**Volume per atom and density of crystals of three elements**

We calculated the volume per atom and density of 15 crystals of three elements with vdW-DF3-opt2, using Quantum ESPRESSO 7.5, and collected the results in the table below. The mean atomic mass comes straight from the formula, not from the calculations.

```
crystal,structure,volume per atom (Å³),mean atomic mass (u),density (g/cm³)
Ir3RuO8,Immm,10.686,67.1,10.4
ScBN2,P3m1,10.136,20.9,3.4
TiPtGe,half-Heusler,17.511,105.2,10.0
Ba3AlO5,I4/mcm,16.919,57.7,5.7
SnTeS,P4_2mc,30.448,92.8,5.1
Ba4CaO5,I4/m,19.763,66.9,5.6
AlIn2As3,Imm2,26.838,80.2,5.0
AlCoGe,P4/nmm,14.703,52.8,6.0
LaAlO3,R-3c,10.987,42.8,6.5
Ti3Cu2Mo,P4/mmm,14.612,61.1,6.9
AlBiO3,R3c,11.168,56.8,8.4
IrRu3O8,Immm,10.546,52.0,8.2
SrTiO3,I4/mcm,11.945,36.7,5.1
Zn2CdO3,Imm2,13.335,48.5,6.0
Sr4CaO5,I4/m,16.416,47.1,4.8
```

SnTeS has the largest volume per atom in the table, at 30.448 Å³. ScBN2 has the smallest volume per atom, at 10.136 Å³. Crystals with a larger volume per atom tend to have a higher mean atomic mass as well. Compare Sr4CaO5 and Ir3RuO8. The volume per atom is 16.416 Å³ for Sr4CaO5 and 10.686 Å³ for Ir3RuO8, so Sr4CaO5 has the larger volume per atom. Still, its mean atomic mass of 47.1 u is lower than the 67.1 u of Ir3RuO8. The mean volume per atom is 13.529 Å³ among the 9 crystals that contain oxygen and 19.041 Å³ among the others.